The following table holds the transverse speed of sound and volume per atom of 9 crystals that contain caesium. Each value was obtained from a PET-OMat-S+D3(BJ) calculation in UPET.

| crystal | transverse speed of sound (km/s) | volume per atom (Å³) |
|---|---|---|
| Cs2MnH3F3 (Fmm2) | 1.2 | 19.5 |
| CsInP2S6 (Imm2) | 1.6 | 26.6 |
| CsZnP (P-6m2) | 2.1 | 27.9 |
| CsCdP (P4/nmm) | 1.8 | 29.0 |
| CsRbMgSe2 (P-4m2) | 1.6 | 34.6 |
| CsF (zinc blende) | 0.8 | 35.8 |
| Cs2Ca2Br5Cl (I4/mmm) | 1.9 | 35.9 |
| Cs4SnPb3Br12 (Im-3m) | 1.4 | 41.1 |
| CsSrI2Cl (Pm) | 1.2 | 46.0 |

Among these crystals, CsSrI2Cl reaches the largest volume per atom. The crystal with the smallest volume per atom is Cs2MnH3F3. In these data, the transverse speed of sound and the volume per atom appear unrelated. Averaged over the 3 crystals that contain phosphorus, the volume per atom is 27.8 Å³. For the remaining crystals the mean is 35.5 Å³. Whether each of these crystals can actually be made is not settled by such calculations. Some are known only on paper.